# Values of volume per atom and formation energy for crystals of space group P4/mmm

We calculated the volume per atom and formation energy of 11 crystals of space group P4/mmm with SCAN, using VASP, and collected the results in this table.

| crystal | volume per atom (Å³) | formation energy (eV/atom) |
|---|---|---|
| CaTiAl2O6 | 9.47 | −2.9784 |
| TiTaCo6 | 11.25 | −0.1442 |
| FeSi2 | 12.09 | −0.3078 |
| HfInN2 | 12.23 | −0.7308 |
| ZnAuH2 | 12.58 | 0.5346 |
| FeRuSi4 | 13.16 | −0.3414 |
| NbAl5Rh4 | 13.66 | −1.1398 |
| TiAl5Rh | 15.80 | −0.6491 |
| NaP | 17.35 | −0.1435 |
| Zr2Hf2O | 18.14 | −1.1932 |
| Zr2Hf2C | 19.00 | −0.3277 |

The volume per atom doesn't follow the formation energy in any obvious pattern across this table. The 3 crystals that contain hafnium have a mean volume per atom of 16.46 Å³, the others one of 13.17 Å³.

Among these, Zr2Hf2C has the largest volume per atom (19.00 Å³) and CaTiAl2O6 has the smallest volume per atom (9.47 Å³). The formation energy hardly tells TiTaCo6 and NaP apart (−0.1442 eV/atom against −0.1435 eV/atom). The volume per atom does, with 11.25 Å³ against 17.35 Å³.